The table below lists the surface energy, ionisation energy, band gap and electron affinity of 9 films with (11-20) faces, calculated with PBE in VASP 6.6.1.

<table>
<tr><th>crystal</th><th>crystal structure</th><th>film</th><th>surface energy (J/m²)</th><th>ionisation energy (eV)</th><th>band gap (eV)</th><th>electron affinity (eV)</th></tr>
<tr><td>Al3Ga2Sb4As(11-20)</td><td>R3m</td><td>6.5 Å</td><td>0.526</td><td>4.86</td><td>0.2</td><td>4.709</td></tr>
<tr><td>AlGaSbAs(11-20)</td><td>R3m</td><td>6.4 Å</td><td>0.532</td><td>4.92</td><td>0.2</td><td>4.742</td></tr>
<tr><td>Ga2In2AsP3(11-20)</td><td>R3m</td><td>10.2 Å</td><td>0.506</td><td>5.09</td><td>1.0</td><td>4.100</td></tr>
<tr><td>B2SbP(11-20)</td><td>P3m1</td><td>3.5 Å</td><td>0.673</td><td>5.11</td><td>0.8</td><td>4.351</td></tr>
<tr><td>HgSnCO(11-20)</td><td>R3m</td><td>10.9 Å</td><td>0.964</td><td>5.32</td><td>0.4</td><td>4.931</td></tr>
<tr><td>Cd4Te3Se(11-20)</td><td>R3m</td><td>6.9 Å</td><td>0.220</td><td>5.38</td><td>1.4</td><td>3.966</td></tr>
<tr><td>Zn2TeS(11-20)</td><td>R3m</td><td>6.2 Å</td><td>0.231</td><td>5.54</td><td>1.9</td><td>3.663</td></tr>
<tr><td>CdHgS2(11-20)</td><td>R3m</td><td>8.4 Å</td><td>0.242</td><td>5.81</td><td>1.1</td><td>4.663</td></tr>
<tr><td>BaSb2O6(11-20)</td><td>P-31m</td><td>10.8 Å</td><td>0.970</td><td>6.97</td><td>2.2</td><td>4.810</td></tr>
</table>

The table shows a tendency for the surface energy to be higher in crystals whose electron affinity is larger. The comparison of Al3Ga2Sb4As(11-20) with B2SbP(11-20) departs from the trend: the electron affinity is 4.709 eV for Al3Ga2Sb4As(11-20) and 4.351 eV for B2SbP(11-20), but the surface energy is 0.526 J/m² and 0.673 J/m², so Al3Ga2Sb4As(11-20) has the lower value. A mean electron affinity of 4.653 eV is found for the 4 crystals that contain antimony, compared with 4.265 eV for the rest.